## A computational survey of band gaps in crystals of space group P-43m that contain phosphorus

Calculated values of the band gaps are presented for 17 crystals of space group P-43m that contain phosphorus. The calculations were carried out with VASP at the G0W0@PBE level. The crystal structures had previously been relaxed with PBE. The mean atomic mass is not a calculated quantity but follows directly from the chemical formula.

```
crystal,mean atomic mass (u),band gap (eV)
B4PN3,14.5,2.9
Y3BePS4,48.3,2.7
Sc3BePS4,33.7,2.3
AlGa3P4,45.0,2.1
Al4AsP3,34.5,1.9
Al4As3P,45.5,1.9
Ga4AsP3,55.8,1.8
Al3BP4,27.0,1.7
Ga3InP4,56.0,1.7
AlB3P4,22.9,1.7
B4P3N,18.8,1.4
Al4Sb3P,63.0,1.3
Ga4As3P,66.8,1.2
GaIn3P4,67.3,1.1
NaCaIn3P4,59.0,0.8
Y4P2S3,57.1,0.7
In4AsP3,78.4,0.6
```

On the whole, the data show an inverse tendency, with a lower mean atomic mass mostly found alongside a larger band gap. Y3BePS4 and B4P3N run counter to this tendency. The band gap of Y3BePS4 (2.7 eV) exceeds that of B4P3N (1.4 eV), whereas the mean atomic mass of Y3BePS4 (48.3 u) is higher than that of B4P3N (18.8 u). The band gap declines consistently through Al4AsP3 1.9 eV, Ga4AsP3 1.8 eV, In4AsP3 0.6 eV, a sequence in which only one element changes, down a single group.